Densities of states near the Fermi level of crystals of two elements

For 9 crystals of two elements, densities of states near the Fermi level were calculated with PBEsol+SOC using VASP. The results are listed below. Structural relaxation was done separately, with PBEsol, before these runs. The mean atomic mass column is derived from the formula and was not calculated.

| crystal | structure | DOS within 0.2 eV of the Fermi level (states/eV per atom) | mean atomic mass (u) |
|---|---|---|---|
| CoNi2 | P-3m1 | 1.20 | 59 |
| AlNi3 | Cu3Au type | 0.92 | 51 |
| CoPd | R-3m | 1.09 | 83 |
| MnSi2 | P4/mmm | 0.61 | 37 |
| AuBi | P4/mmm | 0.36 | 203 |
| Ag3Pt | Pmmm | 0.37 | 130 |
| NbO2 | P4_2/mnm | 0.50 | 42 |
| Cu3Pt | Pmmm | 0.38 | 96 |
| AgAu | P4/mmm | 0.29 | 152 |

In most pairs of crystals, the one with the higher density of states near the Fermi level has the lower mean atomic mass. The tendency does not hold for CoNi2 and MnSi2. With density of states near the Fermi level values of 1.20 states/eV per atom and 0.61 states/eV per atom, the mean atomic mass of CoNi2 is higher: 59 u against 37 u.

Another exception: CoPd has a higher density of states near the Fermi level than NbO2 (1.09 states/eV per atom versus 0.50 states/eV per atom), while its mean atomic mass is higher (83 u versus 42 u). Values of density of states near the Fermi level range from 0.29 states/eV per atom for AgAu to 1.20 states/eV per atom for CoNi2.